# Computed bulk modulus and lattice parameter c in a set of crystals with the rutile structure

This table holds calculated bulk modulus and lattice parameter c for 6 crystals with the rutile structure. The method was r2SCAN+D3(BJ)-ATM, and the unnamed program.

| crystal | bulk modulus (GPa) | c (Å) |
|---|---|---|
| SiO2 | 315.74 | 2.6660 |
| IrO2 | 303.12 | 3.1589 |
| GeO2 | 256.42 | 2.8676 |
| VO2 | 242.85 | 2.8265 |
| HfO2 | 229.79 | 3.2175 |
| SnO2 | 211.05 | 3.1975 |

As a tendency, the crystals whose bulk modulus is higher show a smaller lattice parameter c. One departure from this concerns IrO2 and VO2. Although the bulk modulus of IrO2 is higher, at 303.12 GPa against 242.85 GPa, its lattice parameter c is larger, at 3.1589 Å against 2.8265 Å. The lattice parameter c grows at each step of the series SiO2 2.6660 Å, GeO2 2.8676 Å, SnO2 3.1975 Å, in which one element descends its group. The lattice parameter c ranges from 2.6660 Å for SiO2 to 3.2175 Å for HfO2.